### Minimum direct gaps of crystals that contain oxygen

Below are minimum direct gaps of 9 crystals that contain oxygen. None of the values is measured. They were computed in the unnamed plane-wave code with HSE06. The geometries are PBEsol-relaxed. Mean atomic mass is derived from the formula. It is not an output of the calculations.

```
crystal    structure  mean atomic mass (u)  minimum direct gap (eV)
TiPb2O6         C222                 62.03                     2.91
CoAgO2      P6_3/mmc                 49.70                     3.09
ZrGeO4        P4/nbm                 37.98                     5.44
CaZnO2          P3m1                 34.36                     2.99
MnZnO3           R32                 33.66                     3.03
ScNbO4         P-4m2                 33.64                     3.58
Ti3GeO8         Cmmm                 28.69                     3.15
ScAl2GaO6      I-42m                 26.46                     3.79
Mg2TiO4       spinel                 22.92                     6.34
```

At the top of the minimum direct gap range is Mg2TiO4, with 6.34 eV. At the bottom is TiPb2O6, with 2.91 eV. The trend is negative. A larger minimum direct gap usually comes with a lower mean atomic mass. ZrGeO4 goes against this trend. Its minimum direct gap is larger than that of Ti3GeO8, 5.44 eV against 3.15 eV. Yet its mean atomic mass is higher, 37.98 u against 28.69 u. The tendency also breaks for CoAgO2 and CaZnO2. CoAgO2 leads in minimum direct gap with 3.09 eV to 2.99 eV. Its mean atomic mass of 49.70 u is nonetheless higher than the 34.36 u found for CaZnO2. By minimum direct gap, CoAgO2 and Ti3GeO8 are almost equal, at 3.09 eV and 3.15 eV. By mean atomic mass, they are not, at 49.70 u and 28.69 u.